Calculated minimum optical phonon frequency, minimum direct gap and maximum zone-centre phonon frequency without LO shift for crystals that contain indium

For 6 crystals that contain indium, the minimum optical phonon frequency, minimum direct gap and maximum zone-centre phonon frequency without LO shift were calculated with r2SCAN+D4 in VASP 6.6.1, and the results are collected below.

| crystal | min. optical phonon at Γ (cm⁻¹) | minimum direct gap (eV) | max. phonon at Γ, no LO shift (cm⁻¹) |
|---|---|---|---|
| AlInP2 (P3m1) | 79.8 | 2.11 | 423.9 |
| In2AsP (P-4m2) | 63.4 | 0.59 | 301.5 |
| GaInAs2 (P-4m2) | 57.7 | 0.36 | 257.9 |
| InP (wurtzite) | 55.2 | 1.17 | 336.4 |
| In2AsP (P3m1) | 49.9 | 0.59 | 308.8 |
| InAs (wurtzite) | 40.5 | 0.19 | 215.1 |

Crystals with a larger minimum direct gap tend to have a higher maximum zone-centre phonon frequency without LO shift as well. At 2.11 eV, the minimum direct gap of AlInP2 is the largest in the table. At the other end stands InAs, whose minimum direct gap of 0.19 eV is the smallest.